### Computed maximum atomic spin moment and maximum gap near the Fermi level for point defects in crystals that contain oxygen

For 11 point defects in crystals that contain oxygen, the table gives the maximum atomic spin moment and maximum gap near the Fermi level as calculated with r2SCAN in the unnamed code.

| crystal | crystal structure | defect | max. spin moment of an atom (μB) | max. gap near the Fermi level (eV) |
|---|---|---|---|---|
| Ni2SiO4 | spinel | As-doped, cell of 56 atoms | 1.68 | 1.037 |
| GeNi2O4 | spinel | Sb-doped, cell of 28 atoms | 1.65 | 1.064 |
| MoO3 | P2_1/c | N-doped, cell of 32 atoms | 0.57 | 0.785 |
| Hf2SiSnO8 | I-4m2 | Hf vacancy (4-fold site), cell of 23 atoms | 0.50 | 2.745 |
| CsIO3 | R3m | P-doped, cell of 45 atoms | 0.41 | 1.296 |
| ZrTiPb2O6 | P4mm | Sb-doped, cell of 40 atoms | 0.26 | 2.364 |
| TiO2 | I4_1/amd | 12.5% H | 0.24 | 2.634 |
| Al5HO8 | P6_3mc | Zn-doped, cell of 28 atoms | 0.21 | 5.148 |
| Ta2O5 | Cmmm | 10% H | 0.17 | 2.916 |
| SrBi2O6 | P-31m | Ti-doped, cell of 27 atoms | 0.16 | 1.639 |
| CaMoO4 | I4_1/a | Ta-doped, cell of 48 atoms | 0.14 | 3.519 |

At the extremes of maximum gap near the Fermi level stand Zn-doped Al5HO8 with 5.148 eV and N-doped MoO3 with 0.785 eV. Where the maximum gap near the Fermi level is larger, the maximum atomic spin moment is mostly smaller. An exception is the Hf vacancy in Hf2SiSnO8: its maximum gap near the Fermi level is larger than that of Ti-doped SrBi2O6 (2.745 eV against 1.639 eV), yet its maximum atomic spin moment is larger (0.50 μB against 0.16 μB).